Calculated volume per atom, density and formation energy of crystals that contain germanium

Here we collect the volume per atom, density and formation energy of 9 crystals that contain germanium. The values come from calculations with PET-MAD-S 1.6, run in UPET. The mean atomic mass is set by the formula of each crystal. The calculations do not affect it.

| crystal | structure | mean atomic mass (u) | volume per atom (Å³) | density (g/cm³) | formation energy (eV/atom) |
|---|---|---|---|---|---|
| Pt6Si2Ge | P-6 | 144 | 14.899 | 16.1 | -0.550 |
| Y2Re4SiGeC2 | Amm2 | 105 | 15.715 | 11.1 | -0.479 |
| PdPtSiGe | Pm | 101 | 15.616 | 10.7 | -0.526 |
| ZrWGe4 | P2 | 94 | 16.410 | 9.5 | -0.177 |
| Hf2GeN4 | Pm | 69 | 14.901 | 7.7 | -1.153 |
| GeSn5N8 | Pm | 56 | 15.895 | 5.8 | 0.166 |
| Si4GeSn5 | Imm2 | 78 | 27.529 | 4.7 | 0.126 |
| Ge2SnS3 | Immm | 60 | 21.573 | 4.6 | -0.241 |
| SiGeC14 | Imm2 | 17 | 7.016 | 4.0 | 0.555 |

Crystals with a higher mean atomic mass mostly have a higher density as well. Si4GeSn5 and Hf2GeN4 break the pattern. The mean atomic mass is 78 u for Si4GeSn5 and 69 u for Hf2GeN4. The density is 4.7 g/cm³ for Si4GeSn5 and 7.7 g/cm³ for Hf2GeN4, so that of Si4GeSn5 is lower. Si4GeSn5 is less dense than Hf2GeN4, although its atoms are heavier. The reason is that they take up more room: 27.529 Å³ per atom against 14.901 Å³. The 3 crystals that contain tin have a mean density of 5.0 g/cm³. The others have a mean of 9.8 g/cm³.